UPET 0.3.1 calculations with PET-OMAD-S give the defect formation energy and maximum shift of a host atom listed here for 19 carbon interstitials.

| crystal | crystal structure | defect | defect formation energy (eV) | max. shift of a host atom (Å) |
|---|---|---|---|---|
| Ti2C | Fd-3m | C interstitial, cell of 25 atoms | −2.01 | 0.07 |
| Ta2C | CdI2 type | C interstitial, −1.5% biaxial strain in the (0001) plane, cell of 28 atoms | −0.51 | 0.15 |
| Zr2Al | I4/mcm | C interstitial, −0.8% biaxial strain in the (001) plane, cell of 25 atoms | −0.49 | 0.25 |
| TiAg | P4/nmm | C interstitial, cell of 33 atoms | −0.46 | 0.16 |
| TiMo6 | C2/m | C interstitial, cell of 29 atoms | 0.71 | 0.37 |
| AlIr | P3m1 | C interstitial, −3% biaxial strain in the (0001) plane, cell of 33 atoms | 1.50 | 0.18 |
| Ta3Ge | Pm-3n | C interstitial, cell of 33 atoms | 1.60 | 0.56 |
| Ba | bcc | C interstitial, cell of 33 atoms | 1.85 | 0.57 |
| Cu | fcc | C interstitial, cell of 28 atoms | 2.64 | 0.10 |
| Pt4Si3Ge | Pm | C interstitial, cell of 33 atoms | 3.23 | 0.79 |
| Tl2Au | I4/mcm | C interstitial, cell of 25 atoms | 3.70 | 0.51 |
| Si4GeSn2C5 | Cm | C interstitial, cell of 37 atoms | 3.72 | 0.56 |
| MoSiGe | I4mm | C interstitial, cell of 28 atoms | 3.80 | 0.20 |
| Ta2O5 | Cmmm | C interstitial, cell of 29 atoms | 3.85 | 0.65 |
| PtSi | Pnma | C interstitial, cell of 33 atoms | 3.93 | 0.36 |
| ZrHfTiN3 | P3m1 | C interstitial, cell of 25 atoms | 4.32 | 1.28 |
| HfN | rock salt | C interstitial, cell of 33 atoms | 4.50 | 1.43 |
| HfTiCN | R-3m | C interstitial, cell of 33 atoms | 4.63 | 0.67 |
| TiTaCN | R3m | C interstitial, cell of 29 atoms | 4.81 | 0.42 |

Maximum shift of a host atom ranges from 0.07 Å for the C interstitial in Ti2C to 1.43 Å for the C interstitial in HfN. Crystals with a higher defect formation energy mostly have a larger maximum shift of a host atom as well. The trend fails for the C interstitial in TiTaCN against the C interstitial in Pt4Si3Ge. Defect formation energy: 4.81 eV and 3.23 eV. Maximum shift of a host atom: 0.42 Å and 0.79 Å. So the C interstitial in TiTaCN has the higher defect formation energy, yet its maximum shift of a host atom is smaller. Averaged over the 3 crystals that contain hafnium, the maximum shift of a host atom is 1.13 Å. The remaining crystals average 0.37 Å. The defects carry no charge. Atoms removed or added are exchanged with the pure elements.